This table gives Debye temperature, longitudinal speed of sound and mean nearest-neighbour distance for 6 elemental crystals. The values are not measured. They were calculated with r2SCAN+D3(BJ), using VASP.

```
crystal	elastic Debye temperature (K)	longitudinal speed of sound (km/s)	mean nearest-neighbour distance (Å)
Au (fcc)	140.96	3.220	2.901
Ag (fcc)	233.32	3.882	2.880
Al (hcp)	457.47	6.942	2.804
Al (P6_3/mmc)	514.66	7.307	2.801
Al (fcc)	551.69	7.543	2.804
Be (hcp)	1552.37	13.644	2.195
```

Crystals with a larger mean nearest-neighbour distance mostly have a lower Debye temperature. This is a tendency, not a strict rule. Al (fcc) and Al (P6_3/mmc) do not follow this tendency. Al (fcc) has the larger mean nearest-neighbour distance (2.804 Å against 2.801 Å), but its Debye temperature is higher (551.69 K against 514.66 K). The mean nearest-neighbour distance is largest for Au, at 2.901 Å, and smallest for Be, at 2.195 Å.